This step of the workflow collects the surface energy and mean nearest-neighbour distance of 8 films with (100) faces that contain silicon, each calculated with SevenNet-0 using SevenNet.

```
crystal         crystal structure   film  surface energy (J/m²)  mean nearest-neighbour distance (Å)
BaSi(100)                    Cmcm  5.0 Å                    0.4                                2.819
CaZn2Si2(100)                Imm2  8.2 Å                    0.5                                2.596
TiSiO4(100)                  Cmmm  6.2 Å                    0.4                                1.767
NiPtSi2(100)               Pmn2_1  5.3 Å                    1.1                                2.318
ZrSiO4(100)                 I-4m2  5.6 Å                    0.4                                1.781
Zr2SiSnO8(100)              I-4m2  6.8 Å                    0.5                                1.860
NiPtSiGe(100)              Pmn2_1  5.4 Å                    1.0                                2.346
LaFe2Si2(100)              I4/mmm  4.1 Å                    1.4                                2.305
```

The largest mean nearest-neighbour distance in the table belongs to BaSi(100) (2.819 Å), and the smallest to TiSiO4(100) (1.767 Å). Knowing the surface energy of a crystal in this set says little about its mean nearest-neighbour distance.